Elastic constant C33, maximum zone-centre phonon frequency without LO shift and elastic constant C12 of crystals of space group P4mm from calculation

Listed below are 10 crystals of space group P4mm, each with its elastic constant C33, maximum zone-centre phonon frequency without LO shift and elastic constant C12 as calculated with PBEsol in the unnamed plane-wave code.

| crystal | C33 (GPa) | max. phonon at Γ, no LO shift (cm⁻¹) | C12 (GPa) |
|---|---|---|---|
| Al3NiPtRu | 352 | 407.05 | 181 |
| TiTaNbRu3 | 341 | 289.32 | 146 |
| NbAlCoRh | 328 | 344.63 | 131 |
| HfTaNbRu3 | 303 | 212.87 | 158 |
| ZrTaNbRu3 | 283 | 219.06 | 154 |
| TiAlNiIr | 242 | 355.97 | 138 |
| NbAlCuAg | 186 | 327.03 | 96 |
| TiAgRuW | 171 | 259.95 | 152 |
| CsTi2PC | 63 | 586.80 | 67 |
| Ca2In3As3 | 61 | 213.11 | 48 |

Within this set, knowing the elastic constant C12 gives no clear indication of the maximum zone-centre phonon frequency without LO shift. Between HfTaNbRu3 and CsTi2PC lies the full spread in maximum zone-centre phonon frequency without LO shift, from 212.87 cm⁻¹ to 586.80 cm⁻¹. The 3 crystals that contain tantalum have a mean maximum zone-centre phonon frequency without LO shift of 240.42 cm⁻¹, the others one of 356.36 cm⁻¹. Down the series TiTaNbRu3 289.32 cm⁻¹, ZrTaNbRu3 219.06 cm⁻¹, HfTaNbRu3 212.87 cm⁻¹, the maximum zone-centre phonon frequency without LO shift falls at each step.